**Overview of net spin moment per atom and density of states near the Fermi level in films with (100) faces that contain phosphorus**

Values of net spin moment per atom and density of states near the Fermi level were calculated for 6 films with (100) faces that contain phosphorus using LDA in SIESTA and are tabulated here. Geometries come from a prior relaxation with PBE.

```
crystal,crystal structure,film,net moment per atom (μB),DOS within 0.2 eV of the Fermi level (states/eV per atom)
NaMnP(100),P4/nmm,9.4 Å,0.62,0.576
MnPBr(100),Pca2_1,11.7 Å,0.82,0.475
Mn3BP2(100),–,"8 Å, B at the surface",0.84,0.761
MnP(100),–,"8 Å, P at the surface",0.90,0.885
Mn3AsP2(100),–,"8 Å, As at the surface",1.08,0.860
Mn3P2Te(100),–,"8 Å, Te at the surface",1.14,0.785
```

As a rule, the density of states near the Fermi level rises as the net spin moment per atom rises, although individual crystals deviate. Mn3P2Te(100) is an exception to this: its net spin moment per atom is larger than that of MnP(100) (1.14 μB against 0.90 μB), yet its density of states near the Fermi level is lower (0.785 states/eV per atom against 0.885 states/eV per atom). Across the table, Mn3P2Te(100) is at the top end of the net spin moment per atom range with 1.14 μB, and NaMnP(100) is at the bottom end with 0.62 μB.